# Calculated density and band gap for crystals of space group I-4m2 that contain oxygen

This table contains calculated values of density and band gap for 7 crystals of space group I-4m2 that contain oxygen. The calculations used PBEsol and were carried out in Quantum ESPRESSO 7.5.

```
crystal     density (g/cm³)  band gap (eV)
BaCu4PbO4               7.1          1.423
LiLaSb2O7               5.5          0.249
TiWO4                   7.6          0.000
NbInGe2O8               5.8          3.156
Ag2PdSnO4               8.3          0.000
Zn3Cd2O5                6.2          0.000
CsRbOs4O12              7.5          0.000
```

- Band gap and density tend to move in opposite directions in this table.
- The tendency does not hold for BaCu4PbO4 compared with LiLaSb2O7. Although the band gap of BaCu4PbO4 is larger (1.423 eV against 0.249 eV), its density, 7.1 g/cm³, is higher than the 5.5 g/cm³ of LiLaSb2O7.
- The highest density in the table belongs to Ag2PdSnO4 (8.3 g/cm³), the lowest to LiLaSb2O7 (5.5 g/cm³).